Crystals of space group P-4m2 that contain sulfur compared by lattice parameter a and band gap

Here we turn to 9 crystals of space group P-4m2 that contain sulfur. Their lattice parameter a and band gap, as calculated with PBE in CP2K, are listed in the table that follows.

| crystal | a (Å) | band gap (eV) |
|---|---|---|
| ZnCd3S4 | 4.1019 | 1.128 |
| ZrHf2NbS8 | 4.3655 | 0.000 |
| LuTaS4 | 4.3484 | 0.000 |
| Mg2TeS | 4.3161 | 1.731 |
| Hg2TeS | 4.4983 | 0.000 |
| YNbS2O2 | 4.0800 | 0.162 |
| HfSnS4 | 4.3844 | 0.000 |
| CdHgS2 | 4.2337 | 0.199 |
| Cd3HgS4 | 4.2198 | 0.564 |

On the whole, crystals with a larger lattice parameter a tend to have a smaller band gap, although the trend is not without exceptions. Mg2TeS is one case that doesn't fit. Its lattice parameter a of 4.3161 Å is larger than the 4.0800 Å of YNbS2O2. Its band gap of 1.731 eV is larger than the 0.162 eV of YNbS2O2.

The band gaps obtained with PBE generally fall below the measured ones.